For 16 crystals that contain hydrogen, the minimum direct gaps were computed with optB88-vdW using VASP 6.6.1, and the results are given in the table. The crystal structures were relaxed beforehand with HSE06+D3. Values of the mean atomic mass come from the chemical formula alone and are not outputs of the calculations.

```
crystal	structure	minimum direct gap (eV)	mean atomic mass (u)
H2C7S6	P-1	1.216	18.6
H4C9N2O	C2/m	1.519	9.8
TeH3C4	P2_1/c	2.075	22.3
H3SeC4	P2_1/c	2.488	16.3
H3C4S	P2_1/c	2.697	10.4
H12C11S	P-1	2.745	7.3
H3C4O	P2_1/c	2.904	8.4
TeH4CN2	P2_1/c	3.203	21.5
MgH6C2	P2_1/c	3.693	6.0
CdH6C2	P2_1/c	3.921	15.8
HgH6C2	P2_1/c	4.239	25.6
H4CSN2	P2_1/c	4.344	9.5
ZnH6C2	P2_1/c	4.418	10.6
SnH9C3Cl	P2_1/m	4.661	14.2
GeH9C3Cl	P2_1/m	5.350	10.9
SiH9C3Cl	P2_1/m	5.785	7.8
```

Among these crystals, SiH9C3Cl shows the largest minimum direct gap (5.785 eV), while H2C7S6 shows the smallest (1.216 eV). For the crystals listed, the minimum direct gap varies without any clear dependence on the mean atomic mass.